**Calculated volume per atom and density of crystals that contain gallium**

The volume per atom and density of 21 crystals that contain gallium are given below. These values come from calculations with SevenNet-l3i5 in SevenNet 0.13.0. One column is not a calculated result. The mean atomic mass follows from the formula of each crystal.

| crystal | structure | volume per atom (Å³) | density (g/cm³) | mean atomic mass (u) |
|---|---|---|---|---|
| Al2GaB2N5 | Cm | 8.8 | 4.1 | 21.5 |
| Al3GaO6 | Cm | 10.0 | 4.1 | 24.7 |
| AlGaO3 | R32 | 9.4 | 5.1 | 28.9 |
| Na2GaCoO4 | C2/m | 10.3 | 4.8 | 29.8 |
| ScAlGa2N4 | Pm | 12.1 | 4.6 | 33.4 |
| Ga2O3 | P-4m2 | 11.6 | 5.4 | 37.5 |
| AlGa5N6 | P3m1 | 11.5 | 5.5 | 38.3 |
| Ga3InO6 | R32 | 10.9 | 6.4 | 42.0 |
| AlGaAg2O4 | P-3m1 | 12.0 | 6.5 | 47.1 |
| Ga3InN4 | Pmn2_1 | 12.7 | 6.2 | 47.5 |
| GaInSnO5 | P2/m | 13.4 | 6.0 | 47.9 |
| Be4GaRe | F-43m | 10.0 | 8.0 | 48.7 |
| GaFe3 | P6_3/mmc | 12.2 | 8.1 | 59.3 |
| Al3GaInAs5 | Cm | 24.8 | 4.3 | 64.0 |
| Y6AlGaC2 | R-3m | 23.3 | 4.7 | 65.4 |
| GaPb2SbO6 | P4/mmm | 13.0 | 9.0 | 70.2 |
| Ga2In3As2P3 | Imm2 | 25.3 | 4.8 | 72.7 |
| Zr2Ga | I4/mcm | 20.5 | 6.8 | 84.1 |
| AlGa5Sb6 | P3m1 | 29.9 | 5.1 | 92.2 |
| GaInSbAs | I2_12_12_1 | 29.7 | 5.3 | 95.3 |
| GaNi2Bi | Pmn2_1 | 16.1 | 10.2 | 99.0 |

Look at the column for the volume per atom. Its largest entry, 29.9 Å³, is that of AlGa5Sb6. Its smallest entry, 8.8 Å³, is that of Al2GaB2N5. Next we compare the volume per atom with the mean atomic mass. Crystals with a larger volume per atom mostly have a higher mean atomic mass as well. An exception to the trend: ScAlGa2N4 has a larger volume per atom than Be4GaRe (12.1 Å³ against 10.0 Å³), but a lower mean atomic mass (33.4 u against 48.7 u). We find the same kind of exception for Ga2In3As2P3 and GaNi2Bi. Here Ga2In3As2P3 has the larger volume per atom, 25.3 Å³ compared with 16.1 Å³. Its mean atomic mass should then follow the tendency. Instead, the mean atomic mass of Ga2In3As2P3 is lower, at 72.7 u compared with 99.0 u for GaNi2Bi. We now average the volume per atom over two groups. For the 3 crystals that contain arsenic, the mean is 26.6 Å³. For all others it is 13.8 Å³.